**Crystals of space group C2/m compared by band gaps**

For 10 crystals of space group C2/m we calculated the band gaps with r2SCAN+D3(BJ), using the unnamed plane-wave code. The results are collected in the table below. Before these calculations, all structures had been relaxed with PBE. The mean atomic mass is listed for reference only. It is taken from the formula and was not calculated.

| crystal | mean atomic mass (u) | band gap (eV) |
|---|---|---|
| Sc2InN3 | 41.13 | 1.87 |
| In2O3 | 55.53 | 1.28 |
| Ta7NbC8 | 90.98 | 0.00 |
| GeO2 | 34.88 | 2.00 |
| HfTi3O8 | 37.51 | 2.28 |
| HfTa2Mo2C5 | 79.23 | 0.00 |
| TiNb2N3 | 45.95 | 0.00 |
| Ba2Hg3Pd7O14 | 70.98 | 0.00 |
| Zr3CN2 | 52.28 | 0.00 |
| Sc2AlN3 | 26.49 | 0.92 |

The 3 crystals that contain carbon have a mean band gap of 0.00 eV. The others average 1.19 eV. Sorting by band gap and by mean atomic mass gives broadly opposite orders, since crystals with a larger band gap tend to have a lower mean atomic mass. When Sc2InN3 and Sc2AlN3 are compared, the tendency is reversed: Sc2InN3 has the larger band gap, 1.87 eV against 0.92 eV, yet its mean atomic mass is higher, 41.13 u against 26.49 u. In2O3 and TiNb2N3 form a further exception. In2O3 has 1.28 eV for its band gap and TiNb2N3 has 0.00 eV, so the band gap of In2O3 is larger. Even so, In2O3 has a mean atomic mass of 55.53 u, which is higher than the 45.95 u of TiNb2N3.